Calculated volume per atom, density, Fermi velocity and density of states near the Fermi level of crystals that contain zinc

7 crystals that contain zinc are listed below with their volume per atom, density, Fermi velocity and density of states near the Fermi level. All values were calculated with BLYP in SIESTA.

```
crystal	structure	volume per atom (Å³)	density (g/cm³)	mean Fermi velocity (×10⁵ m/s)	DOS within 0.2 eV of the Fermi level (states/eV per atom)
ZnCu	Pmma	13.5	7.954	12.1	0.25
MgZn	Pmma	18.0	4.147	9.7	0.30
Ca2ZnPt	Amm2	25.8	5.489	4.9	0.56
La2ZnPt	P4/mmm	26.9	8.303	3.8	0.95
La2ZnPd	P4/mmm	27.1	6.876	3.6	1.06
La2ZnAu	P4/mmm	28.0	7.996	3.3	0.97
BaZn	CsCl type	33.6	5.016	6.8	0.67
```

Of all entries, ZnCu shows the highest Fermi velocity (12.1 ×10⁵ m/s) and La2ZnAu the lowest Fermi velocity (3.3 ×10⁵ m/s). In most cases, the density of states near the Fermi level is lower where the Fermi velocity is higher. La2ZnPd runs against this: its Fermi velocity is higher than that of La2ZnAu (3.6 ×10⁵ m/s against 3.3 ×10⁵ m/s), yet its density of states near the Fermi level is higher (1.06 states/eV per atom against 0.97 states/eV per atom). BLYP usually gives volumes slightly larger than measured, and so densities slightly too low.